**Crystals of four elements: formation energy, mean nearest-neighbour distance and effective electron mass**

Each row gives one of 13 crystals of four elements, with the formation energy, mean nearest-neighbour distance and effective electron mass calculated with PBE in ABINIT.

| crystal | structure | formation energy (eV/atom) | mean nearest-neighbour distance (Å) | electron mass (mₑ) |
|---|---|---|---|---|
| Cd4Te2SeS | Pm | -0.5324 | 2.6738 | 0.1 |
| Na6SbPS8 | P-4 | -0.8260 | 2.4847 | 0.6 |
| Li2AsPSe4 | P1 | -0.5435 | 2.4317 | 0.3 |
| Cs2Al2S3O | R-3m | -1.4947 | 2.4142 | 0.3 |
| LuBe2N2Cl | P-6m2 | -1.0151 | 1.9913 | 0.9 |
| Li2ZrTeO6 | R3 | -2.0375 | 1.9771 | 0.8 |
| PbSbAsO6 | P312 | -1.2599 | 1.9743 | 0.4 |
| Mg2GeSnO6 | R3 | -2.0389 | 1.9687 | 0.3 |
| CaMgGe2O6 | R-3 | -2.1675 | 1.9508 | 0.4 |
| LaScAl2O6 | P-3m1 | -3.0690 | 1.9453 | 0.4 |
| ScInCu2O4 | P-3m1 | -1.7182 | 1.9223 | 0.5 |
| Si2GeSnO8 | Immm | -1.9808 | 1.8396 | 0.3 |
| Ga3InB4O12 | R32 | -2.0388 | 1.5136 | 0.5 |

Of the crystals listed, Cd4Te2SeS has the largest mean nearest-neighbour distance, at 2.6738 Å, and Ga3InB4O12 the smallest, at 1.5136 Å. In most cases, a crystal with a higher formation energy also has a larger mean nearest-neighbour distance. One exception is ScInCu2O4. It has a higher formation energy than Mg2GeSnO6, -1.7182 eV/atom against -2.0389 eV/atom, but a smaller mean nearest-neighbour distance, 1.9223 Å against 1.9687 Å.